**Phosphorus-doped crystals: distance to the site's neighbours and change in volume per atom**

CP2K 2026.2 was used with LDA for all entries. The table holds distance to the site's neighbours and change in volume per atom. It covers 17 phosphorus-doped crystals.

| crystal | crystal structure | defect | mean distance to neighbours (Å) | change in volume (%) |
|---|---|---|---|---|
| Sn2TeS3 | R-3m | P-doped, cell of 24 atoms | 2.60 | 0.8 |
| Si5GeSn2 | R3m | P-doped, cell of 48 atoms | 2.46 | 0.0 |
| ZrMo3Te8 | Pm | P-doped, cell of 24 atoms | 2.45 | -0.3 |
| SiGe3 | P-6m2 | P-doped, cell of 32 atoms | 2.36 | -0.6 |
| Si4Ge3 | Imm2 | P-doped, cell of 28 atoms | 2.32 | -0.7 |
| Si5Sn | P3m1 | P-doped, cell of 24 atoms | 2.43 | -0.7 |
| Bi3Se4 | R-3m | P-doped, cell of 28 atoms | 2.93 | -0.9 |
| Si2GeC | I-42d | P-doped, cell of 32 atoms | 2.31 | -1.1 |
| Si7Ge | Pmm2 | P-doped, cell of 32 atoms | 2.32 | -1.2 |
| BiTe | P-3m1 | P-doped, cell of 36 atoms | 2.75 | -1.3 |
| BiSbTeSe2 | Cm | P-doped, cell of 30 atoms | 2.71 | -1.5 |
| SbTe | P-3m1 | P-doped, cell of 36 atoms | 3.02 | -1.7 |
| Sb2TeSe2 | R3m | P-doped, +3% biaxial strain in the (0001) plane, cell of 35 atoms | 2.65 | -1.8 |
| MoTeSe | P-6m2 | P-doped, cell of 24 atoms | 2.42 | -1.8 |
| AlSe | P-6m2 | P-doped, cell of 32 atoms | 2.30 | -2.0 |
| GeSb4Te7 | P-3m1 | P-doped, cell of 36 atoms | 2.78 | -2.1 |
| Ge2Bi2Te5 | P-3m1 | P-doped, cell of 36 atoms | 2.82 | -2.2 |

Among these crystals, P-doped Sn2TeS3 has the largest change in volume per atom. P-doped Ge2Bi2Te5 has the smallest one. In this set, the distance to the site's neighbours does not follow the change in volume per atom in any clear way. Averages help here. The 3 crystals that contain tin reach a mean change in volume per atom of 0.0 %. The rest give a mean of -1.4 %.